Crystals that contain niobium: degree of spin polarisation near the Fermi level and net spin moment per atom

Using PBEsol in CP2K 2026.2, degree of spin polarisation near the Fermi level and net spin moment per atom were calculated for 9 crystals that contain niobium, and the table gives the results. The mean atomic mass is not a result of the calculations but follows directly from the formula.

```
crystal           degree of spin polarisation (%)  net moment per atom (μB)  mean atomic mass (u)
Nb2MnSi6 (C222)                              57.8                     0.102                 45.47
NbCo2Pt (P4/mmm)                             38.7                     0.182                101.46
NbCo2Ni (P4/mmm)                             56.9                     0.185                 67.37
Nb2CrCN2 (Imm2)                              22.9                     0.327                 46.31
NbVO4 (P-4m2)                                83.3                     0.330                 34.64
TiNbCrN3 (P3m1)                              10.9                     0.389                 39.13
NbCr2AlS6 (R3)                               32.3                     0.428                 41.62
NbCr2AlTe6 (R3)                               3.5                     0.463                 98.95
NbCrN2 (R-3m)                                17.6                     0.506                 43.23
```

A tendency is clear: where the degree of spin polarisation near the Fermi level is higher, the net spin moment per atom is mostly smaller. Against the trend, the net spin moment per atom of NbVO4 (0.330 μB) is larger than that of NbCo2Pt (0.182 μB), even though the degree of spin polarisation near the Fermi level of NbVO4 is higher, 83.3 % against 38.7 %.